### Calculated mean nearest-neighbour distance, minimum optical phonon frequency and maximum zone-centre phonon frequency without LO shift of crystals of space group P3m1

This section reports the mean nearest-neighbour distance, minimum optical phonon frequency and maximum zone-centre phonon frequency without LO shift of 11 crystals of space group P3m1. The values were computed at the SevenNet-l3i5 level using SevenNet 0.13.0. The mean atomic mass is not a calculated result. It follows directly from the chemical formula.

| crystal | mean nearest-neighbour distance (Å) | mean atomic mass (u) | min. optical phonon at Γ (cm⁻¹) | max. phonon at Γ, no LO shift (cm⁻¹) |
|---|---|---|---|---|
| Al2InSb2As | 2.621 | 81.2 | 40 | 329.75 |
| In2Cu9Au | 2.595 | 83.2 | 22 | 270.80 |
| MgHg2S3 | 2.534 | 86.9 | 25 | 324.57 |
| Si3Sn4C | 2.418 | 71.4 | 45 | 522.38 |
| AlGaInP3 | 2.401 | 50.7 | 64 | 394.41 |
| Cu3Se2S | 2.333 | 63.4 | -32 | 322.45 |
| Hf3Al2W3C4 | 2.311 | 99.1 | 25 | 630.46 |
| Ti3Nb3Al2C4 | 2.270 | 43.7 | 49 | 654.52 |
| Ti2NbMoN4 | 2.154 | 42.6 | 78 | 654.18 |
| HfTi4NbN6 | 2.152 | 45.6 | 78 | 591.46 |
| VWCN | 2.126 | 65.2 | 183 | 748.21 |

The minimum optical phonon frequency ranges from -32 cm⁻¹ for Cu3Se2S to 183 cm⁻¹ for VWCN. The minimum optical phonon frequency and the maximum zone-centre phonon frequency without LO shift tend to increase together.

AlGaInP3 and Hf3Al2W3C4 run against this tendency. AlGaInP3 has the higher minimum optical phonon frequency (64 cm⁻¹ against 25 cm⁻¹), yet its maximum zone-centre phonon frequency without LO shift is lower (394.41 cm⁻¹ against 630.46 cm⁻¹). HfTi4NbN6 and Ti3Nb3Al2C4 likewise do not follow the tendency. With 78 cm⁻¹, HfTi4NbN6 has a higher minimum optical phonon frequency than Ti3Nb3Al2C4, which reaches 49 cm⁻¹. The maximum zone-centre phonon frequency without LO shift of HfTi4NbN6 is nonetheless lower, at 591.46 cm⁻¹ against 654.52 cm⁻¹. The mean minimum optical phonon frequency is 113 cm⁻¹ for the 3 crystals that contain nitrogen. It is 30 cm⁻¹ for all other crystals in the table.

A negative value in this table denotes an imaginary phonon frequency. An imaginary frequency indicates that the structure is not stable in this form.